Crystals of space group P6_3/mmc: density and volume per atom

The table below lists the density and volume per atom of 11 crystals of space group P6_3/mmc, calculated with PBE in VASP. The column of mean atomic mass derives from the chemical formula rather than from the calculations.

| crystal | density (g/cm³) | volume per atom (Å³) | mean atomic mass (u) |
|---|---|---|---|
| RbGeBi | 6.32 | 32.1 | 122.36 |
| NbTe3 | 5.50 | 35.9 | 118.93 |
| In3As | 6.72 | 25.9 | 104.85 |
| Ni2Pt | 13.46 | 12.8 | 104.16 |
| TaAs3 | 8.89 | 18.9 | 101.43 |
| RbCl3 | 2.58 | 30.8 | 47.95 |
| SrMgP | 3.08 | 25.7 | 47.63 |
| Mg2Zn3O | 4.87 | 14.8 | 43.46 |
| Zr2AlN3 | 6.21 | 11.2 | 41.91 |
| Si3As | 3.76 | 17.6 | 39.79 |
| Al2Cu | 4.40 | 14.8 | 39.17 |

On the whole, the volume per atom follows the mean atomic mass, with a higher mean atomic mass usually accompanied by a larger volume per atom. One case against the tendency: Ni2Pt, with a higher mean atomic mass than SrMgP (104.16 u against 47.63 u), has a volume per atom of 12.8 Å³, which is smaller than the 25.7 Å³ of SrMgP.